Density of states near the Fermi level and net spin moment per atom of crystals that contain calcium

Here are density of states near the Fermi level and net spin moment per atom for 10 crystals that contain calcium. Every value was calculated with r2SCAN, using VASP. All calculations start from structures already relaxed with PBEsol. As with any calculation of this kind, it is not clear from these results whether all of these crystals can be made. Some have never been made.

\begin{tabular}{lrr}
\hline
crystal & DOS within 0.2 eV of the Fermi level (states/eV per atom) & net moment per atom (μB) \\
\hline
CaMn2Sb2 (P-3m1) & 0.679 & 1.7 \\
CaMnSn (P4/nmm) & 0.590 & 1.4 \\
CaMn2Ge2 (I4/mmm) & 0.490 & 1.0 \\
CaMn2P2 (P-3m1) & 0.540 & 1.0 \\
Ca2NbFeO6 (P4/mmm) & 0.185 & 0.4 \\
CaLaCo2O6 (Fm-3m) & 0.810 & 0.4 \\
CaCoNiBi2 (I-4m2) & 0.468 & 0.3 \\
CaCoNiP2 (I-4m2) & 0.369 & 0.3 \\
CaY2CrO6 (R-3) & 0.543 & 0.2 \\
Ca2CoAg (P4/mmm) & 0.733 & 0.2 \\
\hline
\end{tabular}

Mean net spin moment per atom: 1.3 μB for the 4 crystals that contain manganese, 0.3 μB for all the others. In this table, net spin moment per atom and density of states near the Fermi level don't appear to be related in any clear way.